### Crystals that contain hafnium: formation energy, maximum zone-centre phonon frequency without LO shift and volume per atom

Here we report the formation energy, maximum zone-centre phonon frequency without LO shift and volume per atom for 11 crystals that contain hafnium, all calculated with MACE-MPA-0 using MACE.

```
crystal,formation energy (eV/atom),"max. phonon at Γ, no LO shift (cm⁻¹)",volume per atom (Å³)
HfNbSiO6 (Imm2),-2.597,665.51,9.767
Hf2Ti3C2N3 (Imm2),-1.467,614.54,10.741
Zr2HfTaN4 (P4mm),-1.555,521.85,11.779
HfBe2Co (Heusler),-0.116,510.17,12.011
Hf5NbC6 (C2/m),-0.959,698.09,12.351
HfTiO4 (I-4m2),-3.455,608.14,13.013
LiScHf2O6 (Pmm2),-3.268,773.35,14.200
Hf2TaN (Cmmm),-0.715,447.75,16.205
HfAl (WC type),-0.218,201.81,19.429
ZrHfNb2Se8 (P2/m),-0.727,204.21,22.114
HfZnCu2Se4 (I-4),-0.611,223.11,23.679
```

In most cases, a crystal whose maximum zone-centre phonon frequency without LO shift is higher has a lower formation energy. HfBe2Co breaks the pattern relative to ZrHfNb2Se8. Its maximum zone-centre phonon frequency without LO shift is higher (510.17 cm⁻¹ against 204.21 cm⁻¹), while its formation energy is higher (-0.116 eV/atom against -0.727 eV/atom). LiScHf2O6 has the highest maximum zone-centre phonon frequency without LO shift in the table, at 773.35 cm⁻¹, and HfAl has the lowest, at 201.81 cm⁻¹. Hf2Ti3C2N3 and HfTiO4 match closely in maximum zone-centre phonon frequency without LO shift (614.54 cm⁻¹ against 608.14 cm⁻¹) and still differ clearly in formation energy (-1.467 eV/atom against -3.455 eV/atom). The 3 crystals that contain oxygen have a mean maximum zone-centre phonon frequency without LO shift of 682.33 cm⁻¹. The others average 427.69 cm⁻¹.